Electron affinity, ionisation energy, band gap and surface energy for a set of films with (10-10) faces that contain iodine

We report the electron affinity, ionisation energy, band gap and surface energy of 6 films with (10-10) faces that contain iodine, calculated at the PBE level with GPAW 26.7.0.

| crystal | crystal structure | film | electron affinity (eV) | ionisation energy (eV) | band gap (eV) | surface energy (J/m²) |
|---|---|---|---|---|---|---|
| CuI(10-10) | wurtzite | 7.4 Å | 3.16 | 4.7 | 1.5 | 0.08 |
| GaInBiI(10-10) | P6_3mc | 13.2 Å | 4.52 | 4.8 | 0.3 | 0.13 |
| CsInI2(10-10) | P-3m1 | 9.0 Å | 2.59 | 5.2 | 2.6 | 0.07 |
| CsTlI2(10-10) | P-3m1 | 9.0 Å | 2.52 | 5.5 | 3.0 | 0.08 |
| Na3ICl2(10-10) | P-3m1 | 11.0 Å | 2.59 | 5.7 | 3.1 | 0.34 |
| LiI(10-10) | wurtzite | 11.9 Å | 2.17 | 6.6 | 4.4 | 0.11 |

In this set, the band gap spans 0.3 eV (GaInBiI(10-10)) to 4.4 eV (LiI(10-10)). As a general tendency, the band gap is larger in crystals whose ionisation energy is higher. GaInBiI(10-10) and CuI(10-10) go against this trend: GaInBiI(10-10) has the higher ionisation energy of the two (4.8 eV against 4.7 eV), yet its band gap is smaller (0.3 eV against 1.5 eV).